## Crystals that contain titanium: elastic constant C33, elastic constant C44 and elastic constant C13

Calculations with optB88-vdW in CP2K gave the elastic constant C33, elastic constant C44 and elastic constant C13 of 9 crystals that contain titanium. The table below shows the results.

```
crystal	C33 (GPa)	C44 (GPa)	C13 (GPa)
Ba2TiO4 (I4/mmm)	161	44	61.8
BaTiS3 (P3m1)	85	35	46.1
HfTiS4 (P-3m1)	46	12	11.6
Ti3Se5S (P3m1)	38	12	14.4
ZrTiS4 (P-3m1)	46	12	11.8
TiSe2 (CdI2 type)	37	12	14.6
TiTaC2 (P4/mmm)	628	191	125.4
HfTiC2 (P4/mmm)	510	169	104.9
HfTiCN (P4/mmm)	623	189	113.7
```

The elastic constant C33 and the elastic constant C44 tend to rise together. A higher elastic constant C33 usually goes with a higher elastic constant C44. Averaged over the 3 crystals that contain carbon, the elastic constant C33 is 587 GPa. Averaged over the others, it is 69 GPa. The elastic constant C33 of TiTaC2 is 628 GPa. This is the highest value in the table. The elastic constant C33 of TiSe2 is the lowest, at 37 GPa.